**Crystals of space group Pmm2: lattice parameter a and longitudinal speed of sound**

Below are 17 crystals of space group Pmm2 with their lattice parameter a and longitudinal speed of sound. All values are calculated: GFN1-xTB, run in tblite 0.8.0.

```
crystal      a (Å)  longitudinal speed of sound (km/s)
Si3PbC4       3.25                                7.62
B3AsP2        3.27                                9.41
Ga3InSbN3     3.31                                4.77
B4SbAsP2      3.35                                8.00
Al4As3N       3.82                                5.33
Al4As3P       3.94                                5.59
Al5GaAsP5     3.94                                6.50
Al5GaAs5P     3.96                                5.25
GaAl3As4      3.98                                4.93
Al5InAs4P2    4.00                                5.18
AlGa5As4P2    4.03                                4.48
Al2Ga2SbAs3   4.07                                4.52
AlGaIn2P4     4.07                                5.32
Ga4SbAsP2     4.10                                4.78
Ga4SbAs2P     4.12                                4.51
In3As2P       4.27                                3.88
GaIn5BiP5     4.27                                4.18
```

A larger lattice parameter a tends to go with a lower longitudinal speed of sound, though not in every case. One exception: AlGaIn2P4 has a larger lattice parameter a than Ga3InSbN3, 4.07 Å against 3.31 Å, but its longitudinal speed of sound is higher, 5.32 km/s against 4.77 km/s. I also find Ga4SbAsP2 and AlGa5As4P2 out of line. With 4.10 Å for Ga4SbAsP2 and 4.03 Å for AlGa5As4P2, Ga4SbAsP2 has the larger lattice parameter a. Its longitudinal speed of sound, 4.78 km/s, is still higher than that of AlGa5As4P2, 4.48 km/s. B3AsP2 has the highest longitudinal speed of sound in the table, 9.41 km/s. In3As2P has the lowest, 3.88 km/s. The 10 crystals that contain gallium have a mean longitudinal speed of sound of 4.92 km/s. The others average 6.43 km/s. Compare Ga3InSbN3 and B4SbAsP2: lattice parameter a 3.31 Å and 3.35 Å, nearly equal. Longitudinal speed of sound 4.77 km/s and 8.00 km/s, clearly apart.